### Table of density and mean nearest-neighbour distance for crystals that contain niobium

The table lists the density and mean nearest-neighbour distance of 18 crystals that contain niobium, as calculated with r2SCAN+rVV10 in the unnamed code. The mean atomic mass is derived from the chemical formula rather than from the calculations.

| crystal | density (g/cm³) | mean nearest-neighbour distance (Å) | mean atomic mass (u) |
|---|---|---|---|
| Nb2O5 (I4/mmm) | 3.360 | 1.9053 | 37.97 |
| Nb2O5 (Cmmm) | 4.587 | 1.9298 | 37.97 |
| LiNbO3 (R3c) | 4.695 | 1.9097 | 29.57 |
| ScNbSn2F6 (Amm2) | 5.158 | 2.1930 | 48.93 |
| BaNb6O16 (Amm2) | 5.243 | 1.9685 | 41.34 |
| ZrNbTe2S2 (P-6m2) | 5.776 | 2.7018 | 83.91 |
| ScNb2VB4 (Cm) | 6.063 | 2.0873 | 40.62 |
| ScNb2VB4 (Amm2) | 6.080 | 2.0953 | 40.62 |
| Nb4Te5S3 (Cm) | 6.194 | 2.5947 | 92.15 |
| TiNbSe (P4/nmm) | 6.542 | 2.6508 | 73.25 |
| NaTaNbCuO6 (R3) | 6.721 | 1.9723 | 45.64 |
| Nb3AsP2 (C2) | 7.018 | 2.5405 | 69.26 |
| TaNbPdSe6 (Cm) | 7.084 | 2.5272 | 94.90 |
| LaNbAlPbO6 (P4/nmm) | 7.700 | 2.0704 | 56.20 |
| NbW2MoTe8 (P-6m2) | 8.368 | 2.7416 | 131.44 |
| Nb3Ga (Pm-3n) | 8.478 | 2.6503 | 87.11 |
| HfNbO4 (Pmmn) | 8.652 | 2.0439 | 55.90 |
| Ta8Nb2Ge5 (C2/m) | 12.295 | 2.6147 | 133.10 |

In general, the mean nearest-neighbour distance is larger where the mean atomic mass is higher. Not all crystals follow this pattern. For TaNbPdSe6, the mean atomic mass is 94.90 u and thus higher than the 73.25 u of TiNbSe, while the mean nearest-neighbour distance of TaNbPdSe6 (2.5272 Å) is smaller than that of TiNbSe (2.6508 Å). The largest mean nearest-neighbour distance in the table is found for NbW2MoTe8 (2.7416 Å), the smallest for Nb2O5 (I4/mmm) (1.9053 Å).